**Computed change in volume per atom, distance to the site's neighbours and maximum gap near the Fermi level across point defects in crystals that contain oxygen**

The table below lists the change in volume per atom, distance to the site's neighbours and maximum gap near the Fermi level of 12 point defects in crystals that contain oxygen. I calculate all values with PBEsol in Quantum ESPRESSO 7.5.

```
crystal     crystal structure                      defect  change in volume (%)  mean distance to neighbours (Å)  max. gap near the Fermi level (eV)
ScTaPb2O6                Pmm2                    8.33% Cl                 11.39                           2.7147                                2.49
ZrTi2Pb3O9                 Pm  Fe-doped, cell of 30 atoms                 −0.98                           1.9505                                0.96
HfO2                   P2_1/c   N-doped, cell of 24 atoms                  0.65                           2.2046                                3.29
Si3SnO8                  Pmmm  Ag-doped, cell of 36 atoms                  3.60                           2.0094                                1.34
MgZn5O6                  P31m  Cl-doped, cell of 36 atoms                  3.93                           2.3957                                1.15
Sc2O3                   P-3m1                     16.7% N                  1.30                           2.3861                                2.70
TiSi2GeO8                Immm   N-doped, cell of 36 atoms                  0.66                           1.8811                                0.81
LaYO3                    P3m1  Zr-doped, cell of 30 atoms                 −0.79                           2.0514                                3.77
NaInO2                   R-3m                    14.3% Pb                  4.97                           2.5117                                1.85
RbLaTiO4                 I4mm   N-doped, cell of 35 atoms                  0.36                           1.8357                                2.10
TiP2O7                   Pa-3  As-doped, cell of 40 atoms                  0.49                           1.7013                                2.85
Na2TiMoO6                  R3  Zr-doped, cell of 40 atoms                  2.04                           2.0257                                1.94
```

Of all the crystals here, ScTaPb2O6 with 8.33% Cl comes out with the largest change in volume per atom (11.39 %), while Fe-doped ZrTi2Pb3O9 has the smallest (−0.98 %). As a rule, though not a strict one, a crystal with a larger distance to the site's neighbours also has a larger change in volume per atom. Zr-doped LaYO3 and N-doped TiSi2GeO8 go against this: Zr-doped LaYO3 has the larger distance to the site's neighbours (2.0514 Å against 1.8811 Å), yet its change in volume per atom is smaller, −0.79 % against 0.66 %. Of the crystals in the table, 5 contain titanium. Their mean change in volume per atom is 0.51 %, against 3.58 % for the others.